### A table of distance to the site's neighbours, change in volume per atom and substitution energy for point defects in crystals that contain phosphorus

The table below gives the distance to the site's neighbours, change in volume per atom and substitution energy for 11 point defects in crystals that contain phosphorus. All numbers come from PBE calculations run in the unnamed code.

```
crystal       crystal structure                                                               defect  mean distance to neighbours (Å)  change in volume (%)  substitution energy (eV)
In4As2PN                     Cm                                            O-doped, cell of 32 atoms                            2.569                   2.3                    -2.916
Al3AsP2                    P3m1                                           Sb-doped, cell of 48 atoms                            2.592                   1.6                     1.371
LaFe4P12                   Im-3                                           Se-doped, cell of 34 atoms                            2.389                   1.0                     0.146
GaInP2                     C2/m                                           As-doped, cell of 36 atoms                            2.759                   0.7                    -0.029
B2PN                       P3m1                                           Si-doped, cell of 36 atoms                            1.936                  -0.1                     1.569
Nb4AsP3                      Cc                                            S-doped, cell of 32 atoms                            2.564                  -0.2                    -0.132
Ti2AlPt2P                   R3m                                           Ir-doped, cell of 24 atoms                            2.542                  -0.3                     0.303
La2PN                      R-3m    O-doped, +1% biaxial strain in the (0001) plane, cell of 28 atoms                            2.775                  -0.4                    -3.668
AlBP2                      P3m1                                           Zn-doped, cell of 36 atoms                            2.293                  -1.0                     0.635
Sr4Sn2BiSbP4               I4mm                                           Ca-doped, cell of 24 atoms                            3.106                  -1.2                     0.145
Ga3As2P                    P3m1  C-doped, +0.5% biaxial strain in the (0001) plane, cell of 24 atoms                            2.097                  -1.3                     3.068
```

The columns for substitution energy and distance to the site's neighbours show a trend. The distance to the site's neighbours mostly decreases as the substitution energy increases. One exception can be seen when Sb-doped Al3AsP2 is compared with Se-doped LaFe4P12. Sb-doped Al3AsP2 has the higher substitution energy, 1.371 eV against 0.146 eV. But its distance to the site's neighbours is larger, 2.592 Å against 2.389 Å. Another case is Ca-doped Sr4Sn2BiSbP4 compared with O-doped In4As2PN. Here Ca-doped Sr4Sn2BiSbP4 has 0.145 eV for the substitution energy and O-doped In4As2PN has -2.916 eV. For the distance to the site's neighbours, the value of Ca-doped Sr4Sn2BiSbP4 is 3.106 Å and that of O-doped In4As2PN is 2.569 Å. This means that Ca-doped Sr4Sn2BiSbP4 has the higher substitution energy but a larger distance to the site's neighbours. Of all crystals in the table, Ca-doped Sr4Sn2BiSbP4 has the largest distance to the site's neighbours, at 3.106 Å. Si-doped B2PN has the smallest distance to the site's neighbours, at 1.936 Å. Every defect in this list is neutral. Atoms are exchanged with the pure elements to form it, and the energies are given on that basis.